Below are 10 films that contain aluminium. For each one the table gives the surface energy and band gap, as calculated with PBE in VASP.

```
crystal         crystal structure    film  surface energy (J/m²)  band gap (eV)
Al3Cu(111)             Cu3Au type  11.4 Å                    0.8            0.0
NbAlCo2(110)               P4/mmm   7.9 Å                    2.3            0.0
AlW2N(10-10)             P6_3/mmc  12.3 Å                    2.1            0.0
AlInCu(110)          half-Heusler   6.5 Å                    0.8            0.0
Al4In(110)                 I4/mmm   4.2 Å                    0.7            0.0
Al5In2(11-20)                R-3m   6.2 Å                    0.5            0.0
Al2NiCu(010)                   Cm   5.8 Å                    1.7            0.0
Al2SbAs(11-20)                R3m  10.6 Å                    0.5            0.6
AlN(10-10)               P6_3/mmc   5.7 Å                    1.8            1.8
ScAlN2(010)                    Cm  15.2 Å                    1.6            2.5
```

No clear pattern connects band gap with surface energy across the table. A mean surface energy of 0.7 J/m² applies to the 3 crystals that contain indium, against 1.5 J/m² for all other entries.